## Table of maximum shift of a host atom, outward shift of the neighbours and defect formation energy for point defects in crystals that contain nickel

Listed here are 13 point defects in crystals that contain nickel with their maximum shift of a host atom, outward shift of the neighbours and defect formation energy. The values come from calculations with PET-OMat-S, run in UPET 0.3.1.

| crystal | crystal structure | defect | max. shift of a host atom (Å) | mean outward shift of neighbours (Å) | defect formation energy (eV) |
|---|---|---|---|---|---|
| HfNi5 | F-43m | Ni vacancy (16-fold site), cell of 23 atoms | 0.02 | 0.01 | 1.66 |
| Ni4As3Se5 | R3 | As-on-Se antisite (site 3 of 3), cell of 24 atoms | 0.03 | −0.01 | −0.21 |
| Ni | R-3m | Ni vacancy, +1.6% biaxial strain in the (111) plane, cell of 26 atoms | 0.03 | −0.03 | 1.68 |
| Al4NiPt3 | R3 | Ni vacancy, cell of 31 atoms | 0.05 | 0.00 | 1.20 |
| Ni4SiGe | Pmn2_1 | Ge-on-Si antisite, cell of 24 atoms | 0.05 | 0.04 | 0.71 |
| CoNiGe2 | Pmn2_1 | Ni-on-Co antisite, cell of 32 atoms | 0.07 | 0.01 | −0.19 |
| NiPd | R-3m | Pd vacancy, cell of 31 atoms | 0.07 | −0.06 | 1.53 |
| La2MgNi2 | P4/mbm | Ni vacancy, cell of 29 atoms | 0.10 | 0.08 | 0.68 |
| CoNi2Si6 | Immm | Co vacancy, cell of 35 atoms | 0.13 | −0.12 | 2.89 |
| NbNiSi | half-Heusler | Nb-on-Ni antisite, cell of 24 atoms | 0.14 | 0.09 | 3.22 |
| Ni2AsP | C2/m | As-on-P antisite, cell of 32 atoms | 0.15 | 0.12 | 0.33 |
| SrNiAgAs2 | I-4m2 | As-on-Ag antisite, +2% biaxial strain in the (001) plane, cell of 25 atoms | 0.43 | 0.03 | 0.79 |
| CoNiSi | half-Heusler | Ni vacancy, cell of 23 atoms | 0.70 | −0.34 | −0.75 |

The defect formation energy gives little guide to the maximum shift of a host atom here.

All defects here are neutral. Their energies refer to atoms exchanged with the pure elements.